### Crystals of space group P-43m and their elastic constant C11 and band gap

For 8 crystals of space group P-43m, the table gives the elastic constant C11 and band gap. These values come from calculations with r2SCAN, carried out in the unnamed plane-wave code.

| crystal | C11 (GPa) | band gap (eV) |
|---|---|---|
| FeCu3S4 | 81.3 | 0.0 |
| Si3SnC4 | 349.9 | 2.0 |
| Si7Sn | 147.8 | 0.4 |
| Mg3ZnSe4 | 68.5 | 2.8 |
| Y3ZnTlP4 | 63.3 | 1.2 |
| Ge3C5 | 423.1 | 1.3 |
| Si7Ge | 163.1 | 0.6 |
| GeSn4C3 | 162.8 | 0.0 |

The elastic constant C11 spans from 63.3 GPa for Y3ZnTlP4 up to 423.1 GPa for Ge3C5. We see no systematic link between the band gap and the elastic constant C11 among these crystals. If we separate out the 3 crystals that contain carbon, their mean elastic constant C11 is 311.9 GPa, against 104.8 GPa for the rest.